# Band gap, effective electron mass, effective hole mass and density across a set of crystals of three elements

The 9 crystals of three elements in the following table are characterised by their band gap, effective electron mass, effective hole mass and density, each value being the result of a calculation with r2SCAN in the unnamed plane-wave code.

<table>
<tr><th>crystal</th><th>band gap (eV)</th><th>electron mass (mₑ)</th><th>hole mass (mₑ)</th><th>density (g/cm³)</th></tr>
<tr><td>Lu3GaO6 (R-3)</td><td>4.44</td><td>0.408</td><td>2.03</td><td>9.0</td></tr>
<tr><td>Sr3TeO6 (R-3)</td><td>4.11</td><td>0.456</td><td>2.10</td><td>5.4</td></tr>
<tr><td>Si4GeC5 (P3m1)</td><td>1.81</td><td>0.367</td><td>0.55</td><td>3.8</td></tr>
<tr><td>TaZn2N3 (C2/m)</td><td>1.38</td><td>0.651</td><td>0.53</td><td>9.4</td></tr>
<tr><td>In4Br3Cl (Cm)</td><td>1.32</td><td>0.257</td><td>0.37</td><td>4.8</td></tr>
<tr><td>BaSnS3 (P6_3/mmc)</td><td>0.84</td><td>0.677</td><td>0.64</td><td>4.5</td></tr>
<tr><td>Si2SnC (Pmn2_1)</td><td>0.48</td><td>0.308</td><td>0.23</td><td>4.3</td></tr>
<tr><td>ThNiSn (half-Heusler)</td><td>0.45</td><td>0.323</td><td>0.36</td><td>9.6</td></tr>
<tr><td>Pb2TeSe (P4/mmm)</td><td>0.43</td><td>0.153</td><td>0.11</td><td>8.0</td></tr>
</table>

A tendency can be seen between the two properties, in that a larger effective electron mass usually comes with a larger effective hole mass. The tendency does not hold everywhere. Compared with Lu3GaO6, TaZn2N3 has the larger effective electron mass (0.651 mₑ against 0.408 mₑ) but an effective hole mass that is smaller, 0.53 mₑ against 2.03 mₑ. The effective electron masses range from 0.153 mₑ for Pb2TeSe up to 0.677 mₑ for BaSnS3.